Values of change in volume per atom and distance to the site's neighbours in a set of point defects in crystals that contain copper

The table lists the change in volume per atom and distance to the site's neighbours of 13 point defects in crystals that contain copper, calculated with PBE in VASP 6.6.1.

| crystal | crystal structure | defect | change in volume (%) | mean distance to neighbours (Å) |
|---|---|---|---|---|
| Ba2YCu3O7 | Pmmm | 14.3% Cl | 12.54 | 2.4666 |
| GaCuPCl | I2_12_12_1 | 12.5% Si | 4.62 | 2.1814 |
| AlCuSn2O6 | R3 | Cd-doped, cell of 40 atoms | 3.42 | 2.2769 |
| NaCuSe | Cmme | 25% Sb, +0.8% biaxial strain in the (110) plane | 3.30 | 2.6081 |
| CuO | P4_2/mmc | 6.25% Ag | 1.97 | 2.1989 |
| CaCuO2 | P4/mmm | Sr-doped, cell of 32 atoms | 1.61 | 2.6006 |
| AlNiCu | P3m1 | Pt-doped, cell of 27 atoms | 1.53 | 2.6559 |
| MgZn4CuO6 | P3m1 | 8.33% Al | −0.34 | 1.8156 |
| Al3NiCu | P3m1 | Si-doped, cell of 30 atoms | −0.66 | 2.6549 |
| Al8Cu6IrRu | Cmmm | 8.33% Ni | −0.75 | 2.7435 |
| Cu2BiSb | P-6m2 | 12.5% Cd, −2% biaxial strain in the (0001) plane | −1.01 | 2.7591 |
| Al2Cu | antifluorite | 25% Co | −1.31 | 2.4291 |
| InCu3O2 | R-3m | N-doped, cell of 24 atoms | −1.55 | 1.8375 |

Cu2BiSb with 12.5% Cd has the largest distance to the site's neighbours (2.7591 Å) and MgZn4CuO6 with 8.33% Al the smallest distance to the site's neighbours (1.8156 Å). The values of change in volume per atom scatter without a clear dependence on distance to the site's neighbours. A mean distance to the site's neighbours of 2.1993 Å holds for the 6 crystals that contain oxygen, compared with 2.5760 Å for the remaining ones. Ba2YCu3O7 with 14.3% Cl and Al2Cu with 25% Co have nearly the same distance to the site's neighbours, 2.4666 Å and 2.4291 Å, but their change in volume per atom differs clearly, 12.54 % against −1.31 %.